Listed here are the density of states near the Fermi level, Fermi velocity, lattice parameter a and density of 7 crystals of space group I4_1/amd. All values were obtained from LDA calculations run in SIESTA. With LDA, a slight underestimate of the volume is usual, which makes the densities slightly too high.

| crystal | DOS within 0.2 eV of the Fermi level (states/eV per atom) | mean Fermi velocity (×10⁵ m/s) | a (Å) | density (g/cm³) |
|---|---|---|---|---|
| LiAg | 0.303 | 9.164 | 3.81 | 6.48 |
| Al | 0.488 | 13.833 | 5.22 | 2.43 |
| AlAg | 0.342 | 10.256 | 3.94 | 7.08 |
| Sn | 0.462 | 13.065 | 5.80 | 7.39 |
| AgSn | 0.341 | 10.800 | 4.26 | 9.20 |
| Ge | 0.385 | 14.017 | 5.14 | 6.53 |
| Si | 0.352 | 12.572 | 4.76 | 3.13 |

Where a crystal has a larger lattice parameter a than another, its Fermi velocity is in most cases higher as well. Exceptions exist, such as Sn compared with Ge. The lattice parameter a of Sn (5.80 Å) is larger than that of Ge (5.14 Å), but its Fermi velocity (13.065 ×10⁵ m/s) is lower than 14.017 ×10⁵ m/s. The 3 crystals that contain silver have a mean Fermi velocity of 10.073 ×10⁵ m/s. For the remaining crystals it is 13.372 ×10⁵ m/s.